For 11 crystals of space group P-3m1, we calculated elastic constant C13, elastic constant C44 and mean nearest-neighbour distance with PET-OMat-S, using UPET 0.3.1. The results are given in the following table.

| crystal | C13 (GPa) | C44 (GPa) | mean nearest-neighbour distance (Å) |
|---|---|---|---|
| Ga2O3 | 21 | 11 | 1.971 |
| CaAl2C2 | 44 | 101 | 2.193 |
| ZrTi2WN4 | 194 | 158 | 2.174 |
| NiCu3Pt2 | 115 | 54 | 2.584 |
| Mg2CdBi2 | 29 | 12 | 3.054 |
| NiRh2Ge3 | 138 | 2 | 2.577 |
| Ti2VCN2 | 163 | 191 | 2.111 |
| Cs2CrAgCl6 | 1 | 1 | 2.677 |
| Li4ZnFeO4 | 62 | 40 | 1.989 |
| VWN2 | 210 | 284 | 2.112 |
| Ti3Ta3Al2C4 | 102 | 134 | 2.267 |

Among these crystals, VWN2 has the highest elastic constant C13 (210 GPa), while Cs2CrAgCl6 has the lowest (1 GPa). There is a general tendency for the elastic constant C13 to be higher in crystals whose elastic constant C44 is higher. Not every pair follows the rule. For CaAl2C2 the elastic constant C44 is 101 GPa and for NiRh2Ge3 it is 2 GPa, yet the elastic constant C13 of CaAl2C2 (44 GPa) is lower than that of NiRh2Ge3 (138 GPa). If the table is split into the 3 crystals that contain nitrogen and the remainder, the mean elastic constant C13 is 189 GPa in the first group and 64 GPa in the second.